Calculated density, volume per atom and formation energy of crystals that contain indium

For 15 crystals that contain indium, density, volume per atom and formation energy were computed at the r2SCAN level using the unnamed plane-wave code and are summarized in the table.

| crystal | structure | density (g/cm³) | volume per atom (Å³) | formation energy (eV/atom) |
|---|---|---|---|---|
| Na3InO2 | Pmmm | 3.507 | 17.027 | -1.0275 |
| AlGa10InAs2P10 | P1 | 4.218 | 21.302 | -0.3393 |
| GaIn3P4 | Cm | 4.591 | 24.329 | -0.3826 |
| In6SbAs2P3 | P31m | 5.189 | 28.093 | -0.3266 |
| InAgSe2 | I-42d | 5.627 | 28.081 | -0.5358 |
| BaSrIn2O5 | Cc | 6.050 | 16.302 | -2.3415 |
| In2Sn | antifluorite | 6.266 | 30.769 | 0.0539 |
| YNbInC | P6_3mc | 6.881 | 18.620 | -0.5540 |
| YIn3O6 | Pc | 6.899 | 12.741 | -2.3061 |
| InBi | zinc blende | 6.973 | 38.555 | -0.0838 |
| InSb | Pmna | 6.974 | 28.164 | 0.0922 |
| In4Ag | I4/mmm | 7.890 | 23.873 | 0.0107 |
| InIrO4 | I4_1md | 8.764 | 11.717 | -1.1703 |
| Th3In5 | Cmcm | 9.492 | 27.776 | -0.4943 |
| TaInRu2 | Heusler | 13.044 | 15.846 | -0.4308 |

The data show a general trend of formation energy rising with volume per atom. For InAgSe2 and AlGa10InAs2P10 the trend does not hold: InAgSe2 has the larger volume per atom (28.081 Å³, 21.302 Å³ for AlGa10InAs2P10), and its formation energy of -0.5358 eV/atom is lower than the -0.3393 eV/atom of AlGa10InAs2P10. The tendency is also broken by YNbInC relative to TaInRu2: volume per atom of 18.620 Å³ against 15.846 Å³, but formation energy of -0.5540 eV/atom against -0.4308 eV/atom, so the formation energy of YNbInC is lower despite its larger volume per atom.